Here are 8 tin-doped crystals, each with its distance to the site's neighbours, gap between filled and empty levels, substitution energy and change in volume per atom. None of these numbers is measured. They come from LDA calculations that I ran in GPAW.

\begin{tabular}{lrrrrrr}
\hline
crystal & crystal structure & defect & mean distance to neighbours (Å) & gap between filled and empty levels (eV) & substitution energy (eV) & change in volume (\%) \\
\hline
MgZn2S3 & P3m1 & Sn-doped, +1\% biaxial strain in the (0001) plane, cell of 24 atoms & 2.697 & 1.010 & 2.0 & 3.2 \\
AlGaIn4As6 & P3m1 & Sn-doped, cell of 36 atoms & 2.614 & 0.000 & 0.7 & 0.8 \\
Si3As4 & P-43m & Sn-doped, cell of 28 atoms & 2.576 & 0.000 & 0.9 & 1.6 \\
Al4AsP3 & Amm2 & Sn-doped, cell of 32 atoms & 2.545 & 0.000 & 1.8 & 1.1 \\
SiGe & P3m1 & Sn-doped, cell of 36 atoms & 2.526 & 0.214 & 0.4 & 1.3 \\
GaP & R3m & Sn-doped, +1.6\% biaxial strain in the (111) plane, cell of 32 atoms & 2.525 & 0.000 & 1.4 & 0.0 \\
Si7Ge & P-43m & Sn-doped, cell of 32 atoms & 2.517 & 0.231 & 0.5 & 1.4 \\
SiC & zinc blende & Sn-doped, cell of 54 atoms & 2.065 & 1.286 & 2.9 & 1.7 \\
\hline
\end{tabular}

The 3 crystals that contain arsenic average 0.000 eV in gap between filled and empty levels. The remaining ones average 0.548 eV. I see a general tendency for the change in volume per atom to be larger when the gap between filled and empty levels is larger. It is a tendency, not a law. The rule does not hold for Sn-doped SiGe compared with Sn-doped Si3As4. Its gap between filled and empty levels is larger (0.214 eV versus 0.000 eV), but its change in volume per atom is smaller (1.3 % versus 1.6 %). The defects carry no charge, and their energies refer to atoms exchanged with the pure elements.